Calculated surface energy and mean nearest-neighbour distance for a set of films with (10-10) faces

The table lists the surface energy and mean nearest-neighbour distance of 10 films with (10-10) faces, calculated at the MACE-MPA-0 level with MACE.

\begin{tabular}{lrrrr}
\hline
crystal & crystal structure & film & surface energy (J/m²) & mean nearest-neighbour distance (Å) \\
\hline
AlInCu2O4(10-10) & P-3m1 & 13.3 Å & 0.4 & 1.9061 \\
MnSb(10-10) & NiAs type & 6.9 Å & 0.7 & 2.7119 \\
ZnCu(10-10) & R-3m & 5.3 Å & 1.0 & 2.5025 \\
AuPt(10-10) & R-3m & 4.1 Å & 1.2 & 2.7061 \\
CoSn(10-10) & P6/mmm & 7.5 Å & 1.3 & 2.5405 \\
TaSiC2(10-10) & P6\_3mc & 13.9 Å & 1.4 & 1.9306 \\
AlGa5N6(10-10) & P31m & 14.3 Å & 1.6 & 1.9130 \\
HfN(10-10) & NiAs type & 10.8 Å & 1.8 & 2.2247 \\
Sc2VN3(10-10) & P-3m1 & 5.2 Å & 1.9 & 2.0072 \\
Zr2TiN3(10-10) & P-3m1 & 10.9 Å & 2.4 & 2.1300 \\
\hline
\end{tabular}

Among the crystals considered, MnSb(10-10) has the largest mean nearest-neighbour distance (2.7119 Å), while AlInCu2O4(10-10) has the smallest (1.9061 Å). Within this table, no clear relation between the surface energy and the mean nearest-neighbour distance is apparent.